Using the unnamed code with r2SCAN, we calculated the formation energy and lattice parameter a for 19 crystals with the cubic perovskite structure that contain oxygen. The table shows what came out. Note for the mean atomic mass: it comes from the formula alone, not from the calculations.

```
crystal  mean atomic mass (u)  formation energy (eV/atom)  a (Å)
BaPbO3                   78.5                     -1.8992   4.29
PbSbO3                   75.4                     -1.2107   4.17
PbZrO3                   69.3                     -2.6588   4.16
ZrGeO3                   42.4                     -2.1414   4.11
BaTaO3                   73.3                     -3.1387   4.09
HfGeO3                   59.8                     -2.2157   4.08
SnPbO3                   74.8                     -1.5456   4.08
BaRuO3                   57.3                     -2.0179   4.02
KTaO3                    53.6                     -2.9262   3.99
YScO3                    36.4                     -3.3736   3.98
NaNbO3                   32.8                     -2.7090   3.95
SrRuO3                   47.3                     -2.0292   3.94
TiBiO3                   61.0                     -2.1169   3.94
TiSnO3                   42.9                     -2.3492   3.92
AgWO3                    67.9                     -1.6042   3.90
TiGeO3                   33.7                     -2.1001   3.85
SrGeO3                   41.6                     -2.4391   3.80
AlSbO3                   39.3                     -1.9764   3.72
ScAlO3                   24.0                     -3.1531   3.61
```

The lattice parameter a and the mean atomic mass mostly rise together here. ZrGeO3 and AgWO3 go against this. Although ZrGeO3 has the larger lattice parameter a of the two, 4.11 Å against 3.90 Å, its mean atomic mass is lower, 42.4 u against 67.9 u.

If we split the table, the 4 crystals that contain lead come to a mean lattice parameter a of 4.17 Å, compared with 3.93 Å for the others. Replacing one element by heavier members of its group, TiGeO3 3.85 Å, ZrGeO3 4.11 Å, HfGeO3 4.08 Å, does not shift the lattice parameter a the same way at every step. A similar lattice parameter a does not mean a similar mean atomic mass: NaNbO3 has 3.95 Å and TiBiO3 has 3.94 Å, but their mean atomic masses are 32.8 u and 61.0 u.